Calculations with PBEsol in VASP 6.6.1 gave the surface energy, electron affinity, minimum direct gap and mean nearest-neighbour distance of 10 films that contain tin, which are listed here.

| crystal | crystal structure | film | surface energy (J/m²) | electron affinity (eV) | minimum direct gap (eV) | mean nearest-neighbour distance (Å) |
|---|---|---|---|---|---|---|
| SnSiO4(100) | Pmn2_1 | 7.4 Å | 1.6 | 5.912 | 0.6 | 1.82 |
| Sn3PbO8(100) | Cmmm | 6.8 Å | 1.0 | 6.716 | 1.0 | 2.03 |
| SnO2(001) | Fd-3m | 8.9 Å | 0.9 | 5.221 | 1.2 | 2.08 |
| NaSnN(11-20) | P6_3mc | 6.6 Å | 0.9 | 2.655 | 0.8 | 2.15 |
| GeSnO4(001) | I4_1/a | 10.7 Å | 0.7 | 6.592 | 1.3 | 1.86 |
| MgSnAs2(110) | I-42d | 4.3 Å | 0.5 | 4.196 | 1.3 | 2.53 |
| SnS2(110) | I-42d | 6.1 Å | 0.3 | 5.358 | 1.2 | 2.44 |
| SnPb2TeSe2(100) | Immm | 8.7 Å | 0.3 | 3.912 | 0.3 | 2.86 |
| BaAg2SnS4(010) | I222 | 3.6 Å | 0.3 | 3.814 | 2.1 | 2.45 |
| SnPbSeS(11-20) | P3m1 | 4.1 Å | 0.2 | 3.516 | 1.6 | 2.68 |

Of the crystals listed, Sn3PbO8(100) has the largest electron affinity (6.716 eV) and NaSnN(11-20) the smallest electron affinity (2.655 eV). Across the table, the mean nearest-neighbour distance generally falls as the electron affinity rises.

MgSnAs2(110) and NaSnN(11-20) run against this tendency: MgSnAs2(110) has the larger electron affinity (4.196 eV against 2.655 eV), yet its mean nearest-neighbour distance is larger (2.53 Å against 2.15 Å). For the 4 crystals that contain oxygen, the mean electron affinity is 6.110 eV. For the remaining crystals it is 3.909 eV.